### Density and volume per atom of crystals that contain caesium

We ran PBE calculations in VASP for 8 crystals that contain caesium. The table shows the resulting density and volume per atom. The mean atomic mass is taken from the formula. It is not a result of the calculations.

```
crystal           density (g/cm³)  mean atomic mass (u)  volume per atom (Å³)
CsZn3 (I4/mmm)               4.25                 82.26                  32.1
CsB2 (P1)                    4.13                 51.51                  20.7
CsIn (wurtzite)              4.09                123.86                  50.3
CsBa3C3 (Pm-3m)              3.97                 82.99                  34.7
CsIn2 (fluorite)             3.93                120.85                  51.1
CsBe3Ag (Pmmm)               2.34                 53.56                  38.0
Cs2H (P6/mmm)                2.28                 88.94                  64.8
Cs4I (Pm-3m)                 2.27                131.71                  96.2
```

Of all crystals in the table, Cs4I has the largest volume per atom (96.2 Å³). CsB2 has the smallest volume per atom (20.7 Å³). As a rule, a larger volume per atom comes with a lower density. There may be exceptions. Take CsZn3 and CsB2. The volume per atom of CsZn3 is larger (32.1 Å³ vs. 20.7 Å³), but its density is higher (4.25 g/cm³ vs. 4.13 g/cm³). This goes against the trend.